# Calculated lattice parameter c, mean nearest-neighbour distance and isotopically pure lattice thermal conductivity at 300 K of crystals of space group R-3

The following table gathers 6 crystals of space group R-3. For each of them, the lattice parameter c, mean nearest-neighbour distance and isotopically pure lattice thermal conductivity at 300 K were obtained by calculation with PET-MAD-S 1.6 in UPET.

\begin{tabular}{lrrr}
\hline
crystal & c (Å) & mean nearest-neighbour distance (Å) & lattice thermal conductivity at 300 K, single isotopes (W/(m K)) \\
\hline
Li8PbO6 & 15.6288 & 1.924 & 4 \\
La2O3 & 16.5006 & 2.380 & 4 \\
Li8PtO6 & 14.9990 & 1.909 & 4 \\
Li8SnO6 & 15.2530 & 1.919 & 5 \\
MgCdC2O6 & 15.6036 & 1.467 & 6 \\
CaMgC2O6 & 15.9500 & 1.474 & 7 \\
\hline
\end{tabular}

Crystals with a higher isotopically pure lattice thermal conductivity at 300 K tend to have a smaller mean nearest-neighbour distance, though the rule is not without exceptions. One departure from the rule is found in Li8SnO6, whose isotopically pure lattice thermal conductivity at 300 K of 5 W/(m K) is higher than the 4 W/(m K) of Li8PtO6, while its mean nearest-neighbour distance of 1.919 Å is larger than the 1.909 Å of Li8PtO6. Averaged over the 3 crystals that contain lithium, the isotopically pure lattice thermal conductivity at 300 K comes to 4 W/(m K), compared with 6 W/(m K) for the rest.